Values for electron affinity and minimum direct gap of 13 sheets that contain tellurium come from r2SCAN+rVV10 calculations run in VASP. Geometries come from an earlier relaxation with rev-vdW-DF2.

```
crystal                         form  electron affinity (eV)  minimum direct gap (eV)
FePTe3                  single layer                     4.8                      0.5
Sb4Te5Se                    2 layers                     4.4                      0.5
PbBi2Te4                    2 layers                     4.4                      0.8
PbSb2Te4                    2 layers                     4.3                      0.5
SnBiSbTe4                   2 layers                     4.3                      0.6
GeSnBi4Te8                  2 layers                     4.3                      0.8
Sn2BiSb3Te8                 2 layers                     4.3                      0.5
SnSb2Te4                single layer                     4.2                      0.8
MoTe2        turned 180°, Te over Te                     3.9                      1.2
WMoTe4                      2 layers                     3.8                      1.1
WTeSe                       2 layers                     3.8                      1.2
WTe2                        3 layers                     3.7                      1.1
Sn2TeSe                 single layer                     3.4                      0.9
```

FePTe3 has the largest electron affinity (4.8 eV), Sn2TeSe the smallest (3.4 eV). A larger minimum direct gap usually goes with a smaller electron affinity. MoTe2 and Sn2TeSe go against this: MoTe2 has the larger minimum direct gap (1.2 eV vs 0.9 eV), yet its electron affinity is larger (3.9 eV vs 3.4 eV). For the 3 entries that contain tungsten, the electron affinity averages 3.8 eV. The remaining ones average 4.2 eV.